# Calculated mean nearest-neighbour distance and formation energy of crystals that contain lead

The following table contains mean nearest-neighbour distance and formation energy for 11 crystals that contain lead. The values were calculated with SevenNet 0.13.0 at the SevenNet-0 level. No calculation is required for the mean atomic mass, which is determined by the formula.

| crystal | mean nearest-neighbour distance (Å) | formation energy (eV/atom) | mean atomic mass (u) |
|---|---|---|---|
| PbTiO3 (cubic perovskite) | 2.150 | -2.32 | 60.61 |
| Ge3PbO8 (Immm) | 1.936 | -1.37 | 46.09 |
| Mn4Co8PbSb3 (Pm-3m) | 2.581 | -0.03 | 78.98 |
| AuGe2Pb2 (Aea2) | 2.816 | 0.05 | 151.33 |
| ZrRuPb2O6 (Pmm2) | 2.099 | -1.69 | 70.27 |
| Cs2CdPbBr6 (P4/mmm) | 3.074 | -1.38 | 106.49 |
| PtPb3Te2Se2 (Pm) | 2.784 | -0.39 | 153.73 |
| ZnPb2F6 (I4/mmm) | 2.248 | -2.29 | 65.97 |
| PtPbF6 (R-3m) | 2.070 | -1.73 | 64.53 |
| SrZr2PbO6 (P4mm) | 2.174 | -2.84 | 57.33 |
| BaSr2PbHF7 (Pm) | 2.463 | -3.11 | 54.48 |

Where the formation energy is higher, the mean atomic mass is, as a rule, higher too. This tendency is not followed by Ge3PbO8 and ZnPb2F6. Although Ge3PbO8 has the higher formation energy (-1.37 eV/atom against -2.29 eV/atom), its mean atomic mass is lower (46.09 u against 65.97 u). A mean formation energy of -2.38 eV/atom is found for the 3 crystals that contain fluorine, compared with -1.25 eV/atom for the remainder. The formation energy ranges from -3.11 eV/atom for BaSr2PbHF7 to 0.05 eV/atom for AuGe2Pb2.